## Calculated substitution energy, distance to the site's neighbours and change in volume per atom of point defects in crystals that contain silver

For this exercise we take 14 point defects in crystals that contain silver and tabulate their substitution energy, distance to the site's neighbours and change in volume per atom, values that were calculated with r2SCAN using VASP.

```
crystal      crystal structure                      defect  substitution energy (eV)  mean distance to neighbours (Å)  change in volume (%)
ZrAg                    P4/nmm  Au-doped, cell of 32 atoms                      -1.0                             3.13                  -0.1
Na3In2Ag                 Fd-3m  Mg-doped, cell of 24 atoms                       0.0                             3.01                   2.3
ZrAg5                   P4/mmm  Cd-doped, cell of 24 atoms                      -0.2                             2.99                   0.6
AgSn2                 fluorite  Ga-doped, cell of 24 atoms                       0.1                             2.82                  -1.4
ZnCuAgSnSe4                I-4  Bi-doped, cell of 32 atoms                       1.0                             2.76                   1.2
Mg2Cd3Ag3                P-6m2  Au-doped, cell of 24 atoms                      -0.7                             2.95                  -1.1
Ga3AgAs2Se2              P-4m2  Ca-doped, cell of 32 atoms                      -2.4                             2.81                   2.8
Al5Ag                     C2/m  Cd-doped, cell of 36 atoms                       0.6                             2.89                   0.9
InAgSe2                   R-3m  Zn-doped, cell of 28 atoms                       0.9                             2.70                  -1.8
Ag3Au               Cu3Au type  Pt-doped, cell of 32 atoms                       0.1                             2.88                  -0.6
SrAg2                     Imma  Zr-doped, cell of 24 atoms                       2.2                             3.45                  -3.1
AgInTe2                   R-3m  Mg-doped, cell of 28 atoms                      -0.7                             2.99                  -0.7
BaAgBi                P6_3/mmc  Rb-doped, cell of 24 atoms                       1.7                             3.75                   0.9
TiAg                    P4/nmm  In-doped, cell of 32 atoms                      -0.2                             2.95                   0.8
```

If we compare the change in volume per atom with the substitution energy, no clear pattern emerges from these crystals. Of all the crystals in the table, Zr-doped SrAg2 has the highest substitution energy, 2.2 eV, and Ca-doped Ga3AgAs2Se2 the lowest, -2.4 eV.